### Change in volume per atom and distance to the site's neighbours of point defects in crystals that contain copper, calculated values

The following table reports calculated change in volume per atom and distance to the site's neighbours for 10 point defects in crystals that contain copper. The calculations were made with r2SCAN, and the unnamed code was used throughout.

```
crystal    crystal structure                                           defect  change in volume (%)  mean distance to neighbours (Å)
CuAg5Sn2                  Pm                                         12.5% Pb                 0.844                           3.0203
Hf2Cu                 I4/mmm  25% Zr, −0.8% biaxial strain in the (001) plane                 0.707                           3.0143
Al2Cu                 I4/mcm                                           25% Nb                 8.139                           2.6912
CuPd               CsCl type                                         3.12% Pt                 0.605                           2.6490
CuSbS2                  Pnma                                          12.5% I                 7.411                           2.6418
Cu3Au             Cu3Au type                       Pt-doped, cell of 32 atoms                -0.684                           2.6144
Cu3BiSe4               I-42m                       Zr-doped, cell of 32 atoms                -1.023                           2.5727
CoCuSi2               Pmc2_1                                           25% Pt                 4.319                           2.4488
SrCu2SiS4              I-42m                       Ge-doped, cell of 32 atoms                 0.867                           2.2122
Ba2YCu3O7               Pmmm                                         16.7% In                 3.912                           2.0804
```

No clear relation between the change in volume per atom and the distance to the site's neighbours can be discerned in this table. Of the crystals in the table, CuAg5Sn2 with 12.5% Pb has the largest distance to the site's neighbours, at 3.0203 Å, and Ba2YCu3O7 with 16.7% In the smallest, at 2.0804 Å.